I calculated the densities of 7 crystals of space group Pm-3n with r2SCAN, using the unnamed plane-wave code, and put the results in the table below. The mean atomic mass column comes straight from the chemical formula, not from the calculations.

```
crystal  mean atomic mass (u)  density (g/cm³)
Li                        6.9              0.5
K                        39.1              0.8
Mg                       24.3              1.8
Sc                       45.0              2.9
Ba                      137.3              3.4
La                      138.9              6.3
Pt                      195.1             20.4
```

I see a tendency for a higher density to come with a higher mean atomic mass, with a few entries that don't follow it. One case that doesn't fit is Mg compared with K. The density of Mg is 1.8 g/cm³ and that of K is 0.8 g/cm³, but the mean atomic mass of Mg (24.3 u) is lower than the 39.1 u of K. Although its atoms are heavier, K is the less dense of the two because they take up more room: 76.5 Å³ per atom against 23.1 Å³ for Mg. Of all the entries, Pt comes out with the highest density (20.4 g/cm³), while the lowest density belongs to Li (0.5 g/cm³).